A table of band gaps for crystals of space group P-4m2 that contain antimony

The table below collects the band gaps for 7 crystals of space group P-4m2 that contain antimony, computed with LAK in VASP 6.6.1. For the structures, we used ones already relaxed with PBEsol, a separate method from the one used here. One column doesn't come from the calculations at all. The mean atomic mass follows directly from each formula.

\begin{tabular}{lrr}
\hline
crystal & mean atomic mass (u) & band gap (eV) \\
\hline
InAu2Sn2Sb & 145 & 0.00 \\
Au2PdSn2Sb & 143 & 0.00 \\
Mg2AgAuSb2 & 99 & 0.00 \\
In2SbAs & 107 & 0.21 \\
GaInSb2 & 107 & 0.32 \\
Ga2SbAs & 84 & 0.60 \\
Al2SbAs & 63 & 1.36 \\
\hline
\end{tabular}

Swap one element for the next one down its group, keep the rest, and the band gap decreases at every step: Al2SbAs 1.36 eV, Ga2SbAs 0.60 eV, In2SbAs 0.21 eV. As a rough rule in this table, a higher mean atomic mass goes along with a smaller band gap, with some exceptions. Not every pair fits. With 107 u, In2SbAs has a higher mean atomic mass than Mg2AgAuSb2 (99 u), and still its band gap of 0.21 eV is larger than that of Mg2AgAuSb2, 0.00 eV. On average, the 3 crystals that contain arsenic come to a band gap of 0.72 eV, while the remaining crystals average 0.08 eV.